Calculations with PW91 in SIESTA supplied the mean nearest-neighbour distance, Poisson's ratio and minimum direct gap shown for the 8 crystals that contain potassium in this table.

```
crystal	mean nearest-neighbour distance (Å)	Poisson's ratio	minimum direct gap (eV)
KHfPBr2 (P-6m2)	2.74	0.398	1.0
KMgP (P4/nmm)	2.92	0.226	1.7
KAgCl2 (P-3m1)	2.92	0.394	2.8
KMgSb (P4/nmm)	3.18	0.234	1.3
KCaI3 (P4/mbm)	3.25	0.299	3.8
KMgBi (P4/nmm)	3.25	0.241	0.4
KBiTe2 (R-3m)	3.28	0.280	1.3
KBaI3 (P4/mbm)	3.50	0.379	3.5
```

Plotted against each other, the minimum direct gap and the Poisson's ratio of these crystals scatter without a clear trend. The highest Poisson's ratio in the set belongs to KHfPBr2 (0.398), and the lowest belongs to KMgP (0.226). The 3 crystals that contain magnesium have a mean Poisson's ratio of 0.234, while the remaining ones average 0.350.